**Summary of maximum atomic spin moments across crystals that contain iron**

I've put the maximum atomic spin moments of 13 crystals that contain iron into the table below. The figures come from HSEsol calculations run in VASP. The structures had already been relaxed with PBE before any of these calculations. The mean atomic masses come straight from the chemical formulae rather than from the calculations.

| crystal | max. spin moment of an atom (μB) | mean atomic mass (u) |
|---|---|---|
| Li2FeTe2 (P-4m2) | 3.588 | 64.98 |
| Ba2TaFeO6 (P4/mmm) | 4.227 | 60.74 |
| Fe3RhN (Pm-3m) | 3.117 | 56.89 |
| SrMnFeBiO6 (R3) | 4.135 | 50.34 |
| LaFeO3 (cubic perovskite) | 4.249 | 48.55 |
| Cs2LiFeF6 (P-3m1) | 4.313 | 44.26 |
| La4Al3FeO12 (Im-3m) | 0.937 | 44.22 |
| InFeO3 (cubic perovskite) | 4.006 | 43.73 |
| FeSnF4 (Cmmm) | 3.743 | 41.76 |
| SrZrFe2O6 (R32) | 4.100 | 38.65 |
| FeCoF4 (Cmmm) | 3.724 | 31.80 |
| MgFeO3 (R-3) | 2.044 | 25.63 |
| Na2LiFeF6 (P-3m1) | 4.322 | 22.28 |

Na2LiFeF6 has the largest maximum atomic spin moment in the table, at 4.322 μB, and La4Al3FeO12 the smallest, at 0.937 μB. I can't see any clear relation between mean atomic mass and maximum atomic spin moment in this table. With a mean atomic mass of 44.22 u, La4Al3FeO12 is very close to InFeO3 at 43.73 u. Their maximum atomic spin moment is another matter, at 0.937 μB and 4.006 μB respectively.

Whether all of these crystals can be made is not something calculations like these can settle. Some of them exist only on paper.